# Calculated volume per atom and Poisson's ratio of crystals that contain yttrium

For 10 crystals that contain yttrium, the volume per atom and Poisson's ratio were calculated with SevenNet-l3i5 using SevenNet, and the results are gathered in the following table.

```
crystal              volume per atom (Å³)  Poisson's ratio
YSc4AlN6 (C2/m)                      11.6            0.241
LuYTa2O8 (P2)                        12.6            0.251
YScIn2N4 (P-1)                       13.1            0.279
YAlIn2O6 (R3)                        12.2            0.303
CeYCu4Si2Ge2 (P4mm)                  16.7            0.310
YTaO4 (Cmmm)                         13.7            0.316
Y3GaO6 (R3)                          13.5            0.321
YScTi2O7 (C2)                        14.2            0.354
LaLu2YO6 (Pm)                        14.1            0.359
La5YO9 (P3m1)                        16.2            0.387
```

Within this set, CeYCu4Si2Ge2 has the largest volume per atom, at 16.7 Å³, whereas YSc4AlN6 has the smallest volume per atom, at 11.6 Å³. On the whole, crystals with a higher Poisson's ratio also tend to have a larger volume per atom, although the tendency is not without exceptions. An exception can be seen in LaLu2YO6 compared with CeYCu4Si2Ge2, since LaLu2YO6 has a higher Poisson's ratio (0.359 as opposed to 0.310) but a smaller volume per atom (14.1 Å³ as opposed to 16.7 Å³).